Calculated quantities: formation energy, mean nearest-neighbour distance and density. Set: 13 crystals of three elements. Method: LDA. Program: SIESTA 5.4.2. The mean atomic mass follows from the chemical formula and is therefore not an output of the calculations.

```
crystal    structure  formation energy (eV/atom)  mean nearest-neighbour distance (Å)  density (g/cm³)  mean atomic mass (u)
VSn3O8          Immm                     −2.0988                                1.969              6.4                 44.59
RbLiSe        P4/nmm                     −1.3467                                2.856              3.9                 57.13
Mg5HgO6        P-6m2                     −2.6451                                2.055              4.8                 34.84
Zn3TeS2         P3m1                     −0.6616                                2.335              5.1                 64.64
Nb2CN           C2/m                     −1.1701                                2.184              8.2                 52.96
LiSnN         P6_3mc                     −0.4913                                2.185              5.3                 46.55
PbBi6Te10       R-3m                     −0.2486                                3.108              8.0                161.00
Nb6AlBi         Pm-3                     −0.0638                                2.596              9.3                 99.17
Ga7As3N4         R3m                     −0.3375                                2.053              5.8                 54.92
CoNi2Si6        Immm                     −0.5400                                2.291              5.1                 38.31
TiGaSb          Fdd2                     −0.3906                                2.717              7.5                 79.78
Mo4Se5S3        P3m1                     −0.9124                                2.471              6.5                 72.90
Ir3RuSe8         R-3                     −0.2679                                2.464             10.1                109.12
```

The largest mean nearest-neighbour distance in the table belongs to PbBi6Te10 (3.108 Å), the smallest to VSn3O8 (1.969 Å). Crystals with a higher mean atomic mass mostly have a larger mean nearest-neighbour distance as well. Compare Ga7As3N4 (mean atomic mass 54.92 u, mean nearest-neighbour distance 2.053 Å) with CoNi2Si6 (mean atomic mass 38.31 u, mean nearest-neighbour distance 2.291 Å). Here the crystal with the higher mean atomic mass has the smaller mean nearest-neighbour distance. The comparison of Ir3RuSe8 with RbLiSe gives a further deviation. Although the mean atomic mass of Ir3RuSe8 is higher (109.12 u against 57.13 u), the mean nearest-neighbour distance of Ir3RuSe8 is smaller (2.464 Å against 2.856 Å).